## Point defects in crystals that contain indium compared by outward shift of the neighbours and maximum shift of a host atom

Using SevenNet 0.13.0 and the SevenNet-0 method, we computed the outward shift of the neighbours and maximum shift of a host atom for 8 point defects in crystals that contain indium, and the table gathers them in one place.

| crystal | crystal structure | defect | mean outward shift of neighbours (Å) | max. shift of a host atom (Å) |
|---|---|---|---|---|
| In2SbAs | P3m1 | In vacancy (next to 1 As and 3 Sb), cell of 35 atoms | -0.37 | 0.4 |
| InCuO2 | P6_3/mmc | Cu vacancy, cell of 31 atoms | 0.10 | 0.2 |
| Sc4InN5 | R-3m | N vacancy (site 3 of 3), cell of 29 atoms | 0.03 | 0.1 |
| AlIn4Sb3As2 | R3m | Sb-on-As antisite (next to 3 Al and 1 In), cell of 30 atoms | 0.12 | 0.1 |
| ScInO3 | R3m | O vacancy (site 1 of 3), cell of 34 atoms | 0.07 | 0.1 |
| ScAlInN3 | P3m1 | Sc-on-In antisite (site 1 of 2), cell of 36 atoms | -0.06 | 0.1 |
| Al3Ga2InN6 | P3m1 | Ga-on-Al antisite (site 1 of 3), cell of 36 atoms | 0.06 | 0.1 |
| Ta6InPb | Pm-3 | In-on-Pb antisite, cell of 32 atoms | 0.00 | 0.0 |

The outward shift of the neighbours ranges from -0.37 Å for the In vacancy in In2SbAs up to 0.12 Å for the Sb-on-As antisite in AlIn4Sb3As2. Among these crystals, no consistent link between the maximum shift of a host atom and the outward shift of the neighbours stands out.